**Band gaps across crystals that contain zirconium**

Here are 11 crystals that contain zirconium with their band gaps. The values come from PBE0 calculations run in the unnamed code. The atomic positions and cells were relaxed with PBEsol first, and the calculations here were run on those structures. The mean atomic mass is taken from the formula, not from any of the calculations.

| crystal | structure | band gap (eV) | mean atomic mass (u) |
|---|---|---|---|
| MgSc2ZrO6 | P4/mmm | 1.1 | 30 |
| BaSc2ZrO6 | P4/mmm | 3.2 | 41 |
| CaSc2ZrO6 | P4/mmm | 3.3 | 32 |
| ZrTiO4 | I-4m2 | 4.5 | 34 |
| Lu2Zr2O7 | Fd-3m | 4.6 | 59 |
| Sr2ZrSnO6 | Amm2 | 5.1 | 48 |
| LaLuZr2O7 | Imma | 5.3 | 55 |
| ZrHf2O6 | Immm | 6.0 | 60 |
| La2Zr2O7 | Fd-3m | 6.3 | 52 |
| ZrHfO4 | P-4m2 | 6.7 | 56 |
| ZrHf3O8 | Amm2 | 6.9 | 63 |

There is a general tendency for the mean atomic mass to be higher where the band gap is larger, with some exceptions. A case that breaks the pattern is La2Zr2O7. Its band gap is larger than that of Lu2Zr2O7 (6.3 eV vs. 4.6 eV), and still its mean atomic mass is lower, 52 u against 59 u for Lu2Zr2O7. Taking the 3 crystals that contain scandium as one group, their mean band gap is 2.5 eV, while the other crystals average 5.7 eV.